MACE 0.3.16 was used to calculate shear modulus, elastic constant C13 and volume per atom at the MACE-MPA-0 level for 17 crystals of three elements, and the table reports the values obtained.

```
crystal,shear modulus (GPa),C13 (GPa),volume per atom (Å³)
CuPbTe2 (P4/mmm),15.8,25,28.95
La4P2S3 (P-6m2),19.5,29,28.93
Zn7HgS8 (P3m1),28.5,40,21.05
In7As2P5 (R3m),25.9,40,27.51
LaCu3S3 (R-3),31.6,42,19.11
In4NiCu (I422),23.8,50,19.39
InCuSn2 (P4/mmm),5.8,51,23.49
PbBiO2 (P6_3/mmc),27.1,53,20.28
Cd5CuO6 (P31m),16.0,80,16.09
AlCoAg (I4mm),51.1,104,14.05
HfFeB (P-62m),121.8,131,11.76
NbVC2 (P4/mmm),175.8,135,10.28
MgCu3O4 (P4/mmm),38.0,157,9.54
TiNb4N5 (I4/mmm),107.5,169,10.70
Fe6NiCu (P4/mmm),48.8,172,11.85
TaCo2Rh (P4/mmm),132.9,194,13.14
TaW2N3 (P-62c),164.1,271,10.15
```

The largest value of shear modulus is found for NbVC2, the smallest for InCuSn2. The two values are 175.8 GPa and 5.8 GPa. On the whole, volume per atom decreases as shear modulus increases. Entries with a higher shear modulus mostly show a smaller volume per atom. Compare TaCo2Rh (shear modulus 132.9 GPa, volume per atom 13.14 Å³) with MgCu3O4 (shear modulus 38.0 GPa, volume per atom 9.54 Å³). Here the crystal with the higher shear modulus has the larger volume per atom. The comparison of Zn7HgS8 with Cd5CuO6 gives a further deviation. Although the shear modulus of Zn7HgS8 is higher (28.5 GPa against 16.0 GPa), the volume per atom of Zn7HgS8 is larger (21.05 Å³ against 16.09 Å³). CuPbTe2 and Cd5CuO6 have nearly the same shear modulus (15.8 GPa and 16.0 GPa) but clearly different volumes per atom (28.95 Å³ and 16.09 Å³).